### Crystals of space group R-3m: volume per atom, formation energy and elastic constant C11

For 13 crystals of space group R-3m, the volume per atom, formation energy and elastic constant C11 were calculated with PET-OMat-S in UPET and are given in the table.

\begin{tabular}{lrrr}
\hline
crystal & volume per atom (Å³) & formation energy (eV/atom) & C11 (GPa) \\
\hline
CoNiTe2 & 18.479 & 0.063 & 113 \\
ScAl4Ga3N8 & 9.333 & -0.854 & 459 \\
Al2CoCu3 & 14.864 & 0.196 & 105 \\
Co3RuSi8 & 13.424 & -0.398 & 230 \\
FeCo2Au4 & 15.422 & 0.248 & 182 \\
TiCr4C5 & 8.767 & -0.080 & 484 \\
Zr3Hf3N8 & 13.485 & -1.675 & 310 \\
Zr2FePd3 & 16.878 & -0.442 & 225 \\
Ni3Pb2 & 17.064 & 0.110 & 148 \\
Ga2TeS & 22.255 & -0.229 & 67 \\
Y5P2N3 & 17.617 & -1.597 & 200 \\
Ni4PdPt & 13.372 & 0.305 & 345 \\
CoNiRu2 & 12.437 & 0.180 & 420 \\
\hline
\end{tabular}

Where the volume per atom is larger, the elastic constant C11 is usually lower. This does not hold for Y5P2N3 and Al2CoCu3. The volume per atom of Y5P2N3 is larger, 17.617 Å³ against 14.864 Å³, while its elastic constant C11 is higher, 200 GPa against 105 GPa. The highest elastic constant C11 in the table is found for TiCr4C5 (484 GPa), the lowest for Ga2TeS (67 GPa).